# Selenium vacancies: defect formation energy and maximum gap near the Fermi level

Below, 15 selenium vacancies with their defect formation energy and maximum gap near the Fermi level, each value calculated at the r2SCAN level in GPAW.

| crystal | crystal structure | defect | defect formation energy (eV) | max. gap near the Fermi level (eV) |
|---|---|---|---|---|
| Sn4Se3S5 | R3m | Se vacancy, cell of 23 atoms | 1.7 | 0.2 |
| TaCu3Se4 | P-43m | Se vacancy, cell of 31 atoms | 4.0 | 1.5 |
| ZnHgTeSe | P3m1 | Se vacancy, cell of 35 atoms | 2.0 | 0.6 |
| WSeS | – | Se vacancy, sheet, cell of 35 atoms | 2.6 | 1.3 |
| Cd4HgTe3Se2 | Imm2 | Se vacancy (site 2 of 2), cell of 29 atoms | 2.9 | 1.1 |
| Zn2TeSe | R3m | Se vacancy, cell of 27 atoms | 3.7 | 1.5 |
| BaSe3 | P-42_1m | Se vacancy (6-fold site), cell of 31 atoms | 0.9 | 1.1 |
| ZnCd3Se2S2 | P3m1 | Se vacancy (next to 4 Cd), cell of 31 atoms | 2.8 | 1.4 |
| Zn4Te2SeS | P-42m | Se vacancy, cell of 31 atoms | 3.6 | 1.9 |
| Be4TeSe3 | P-43m | Se vacancy, cell of 31 atoms | 5.2 | 1.7 |
| Cd2SeS | P3m1 | Se vacancy (site 2 of 2), cell of 31 atoms | 3.2 | 1.3 |
| GaCd2AgSe4 | Pmn2_1 | Se vacancy (site 2 of 3), cell of 31 atoms | 2.7 | 1.3 |
| Zn5HgSe6 | Pm | Se vacancy (site 2 of 6), cell of 23 atoms | 4.0 | 1.2 |
| Sn3Se2S4 | – | Se vacancy, sheet, cell of 26 atoms | 1.7 | 0.9 |
| Mg2SeS | Cm | Se vacancy (site 2 of 3), cell of 35 atoms | 4.4 | 2.3 |

Maximum gap near the Fermi level ranges from 0.2 eV for the Se vacancy in Sn4Se3S5 to 2.3 eV for the Se vacancy in Mg2SeS. Defect formation energy tends to follow maximum gap near the Fermi level: the entries with a larger maximum gap near the Fermi level mostly show a higher defect formation energy. The Se vacancy in ZnCd3Se2S2 and the Se vacancy in Zn5HgSe6 do not fit the tendency. The maximum gap near the Fermi level of the Se vacancy in ZnCd3Se2S2 is larger (1.4 eV against 1.2 eV), while its defect formation energy is lower (2.8 eV against 4.0 eV). For the defects: neutral charge state, with the pure elements as the reservoir for exchanged atoms.